Calculated density of states near the Fermi level, work function and surface energy are given for 9 films that contain zinc. The calculations used PBEsol and were run in Quantum ESPRESSO 7.5.

| crystal | crystal structure | film | DOS within 0.2 eV of the Fermi level (states/eV per atom) | work function (eV) | surface energy (J/m²) |
|---|---|---|---|---|---|
| CaMnZn2(100) | P4/nmm | 4.0 Å | 0.8 | 2.73 | 0.9 |
| LaZnPd2(10-10) | P6_3/mmc | 7.6 Å | 0.6 | 3.36 | 1.6 |
| ZnAl2(001) | Immm | 16.9 Å | 0.4 | 4.09 | 1.1 |
| Hf4ZnAu(100) | C2/m | 17.0 Å | 1.1 | 4.13 | 2.7 |
| ZnAl4Cu(100) | I422 | 9.1 Å | 0.4 | 4.26 | 1.2 |
| Zr2ZnPd(110) | P4/mmm | 9.5 Å | 1.2 | 4.30 | 1.8 |
| ZnAl4Pd(11-20) | R-3m | 6.2 Å | 0.4 | 4.52 | 1.3 |
| MnZn(110) | CsCl type | 8.3 Å | 0.9 | 4.76 | 1.9 |
| ZnCuO2(11-20) | P3m1 | 8.0 Å | 0.7 | 5.63 | 0.9 |

The work function ranges from 2.73 eV for CaMnZn2(100) to 5.63 eV for ZnCuO2(11-20). Within this set, the surface energy does not follow the work function in any evident way. The work function of ZnAl2(001) (4.09 eV) is close to that of Hf4ZnAu(100) (4.13 eV), while their surface energies differ markedly: 1.1 J/m² against 2.7 J/m².